The table below lists the work function and density of states near the Fermi level of 9 films that contain arsenic. All values were calculated with PBEsol in CP2K. A separate relaxation with PBE supplied the crystal structures.

```
crystal,crystal structure,film,work function (eV),DOS within 0.2 eV of the Fermi level (states/eV per atom)
Nb2AsP(010),Imm2,5.2 Å,4.56,0.91
CaV2As2(11-20),P-3m1,5.9 Å,3.69,0.69
GaNi2As(100),Pmn2_1,5.2 Å,4.75,0.69
WAs2(100),C2/m,8.0 Å,4.67,0.68
LuYBiAs(11-20),R3m,6.3 Å,3.95,0.54
Ta5Nb10As6N9(10-10),–,"7 Å, As at the surface",4.37,0.53
Cr3Sb2As(10-10),–,"10 Å, As at the surface",4.75,0.48
In2BiAs(100),–,"10 Å, As at the surface",4.31,0.29
YAs(001),rock salt,11.7 Å,4.25,0.09
```

Within this set, knowing the density of states near the Fermi level of a crystal says little about its work function. With a density of states near the Fermi level of 0.69 states/eV per atom, CaV2As2(11-20) is close to WAs2(100) at 0.68 states/eV per atom. Its work function of 3.69 eV, however, lies well apart from the 4.67 eV of WAs2(100).